**Crystals of three elements: densities of states near the Fermi level**

The following 15 crystals of three elements were calculated with PBE+D3 in GPAW, and the table gives their densities of states near the Fermi level. The crystal structures had been relaxed with PBE+D3(BJ) before these calculations. The mean atomic mass is not a calculated quantity. It follows directly from the chemical formula.

| crystal | mean atomic mass (u) | DOS within 0.2 eV of the Fermi level (states/eV per atom) |
|---|---|---|
| ZnSiN2 (P-6m2) | 30.37 | 0.27 |
| In4Au3Sn (P4mm) | 146.11 | 0.43 |
| ZnGeN2 (P-6m2) | 41.51 | 0.36 |
| HgPbO2 (Pmma) | 109.95 | 0.20 |
| Hg2PCl (P3m1) | 116.90 | 0.16 |
| HgPBr (Cm) | 103.82 | 0.12 |
| Ga2TeSe (Cm) | 86.50 | 0.01 |
| CdSnS3 (R3m) | 65.46 | 0.24 |
| In2BiSb (P4mm) | 140.09 | 0.26 |
| GaTlTe2 (P-6m2) | 132.33 | 0.10 |
| Tl2BiSb (P4/mmm) | 184.88 | 0.47 |
| GaHgTe2 (P-6m2) | 131.38 | 0.20 |
| LaLuTe6 (Amm2) | 134.94 | 0.24 |
| AgSbCl4 (P-1) | 61.91 | 0.60 |
| CuBiSe2 (P3m1) | 107.62 | 0.40 |

AgSbCl4 has the highest density of states near the Fermi level in this set (0.60 states/eV per atom). The lowest value is that of Ga2TeSe (0.01 states/eV per atom). The mean atomic mass and the density of states near the Fermi level show no consistent trend with respect to each other here. A mean density of states near the Fermi level of 0.44 states/eV per atom is found for the 3 crystals that contain antimony, and one of 0.23 states/eV per atom for the rest.